### Crystals that contain oxygen: calculated maximum zone-centre phonon frequency without LO shift, minimum optical phonon frequency and mean nearest-neighbour distance

Calculated values of the maximum zone-centre phonon frequency without LO shift, minimum optical phonon frequency and mean nearest-neighbour distance are reported for 11 crystals that contain oxygen. UPET was used throughout, with PET-OMat-S+D3(BJ) as the method.

| crystal | structure | max. phonon at Γ, no LO shift (cm⁻¹) | min. optical phonon at Γ (cm⁻¹) | mean nearest-neighbour distance (Å) |
|---|---|---|---|---|
| Sc2Si2O7 | C2/m | 1139 | 134.76 | 1.7170 |
| MgMn2O8 | P-3m1 | 1013 | -61.40 | 1.6444 |
| TaNbAs2O10 | Pm | 860 | 44.12 | 1.8480 |
| GeO2 | P4_2/mnm | 801 | 113.79 | 1.8931 |
| TiWBi2O8 | C2 | 779 | 76.61 | 1.9631 |
| Cs2BiPO4 | C2 | 771 | -280.90 | 2.1424 |
| ScInCu2O4 | R-3m | 725 | 39.37 | 1.9127 |
| Ga2O3 | R3m | 682 | 123.61 | 1.9596 |
| CoAgO2 | R-3m | 673 | 88.23 | 1.9593 |
| LuCrO3 | Pnma | 672 | 75.69 | 2.0312 |
| Zn3CdO4 | Pmm2 | 520 | 68.18 | 2.0143 |

Among the crystals considered, Cs2BiPO4 has the largest mean nearest-neighbour distance, at 2.1424 Å, while the smallest mean nearest-neighbour distance, 1.6444 Å, is obtained for MgMn2O8. In most cases, the mean nearest-neighbour distance is smaller where the maximum zone-centre phonon frequency without LO shift is higher. Contrary to this tendency, Cs2BiPO4 has a higher maximum zone-centre phonon frequency without LO shift than CoAgO2 (771 cm⁻¹ against 673 cm⁻¹), while its mean nearest-neighbour distance is larger (2.1424 Å against 1.9593 Å). Imaginary phonon frequencies are listed in the table as negative values. Their presence indicates that the structure is not stable in this form.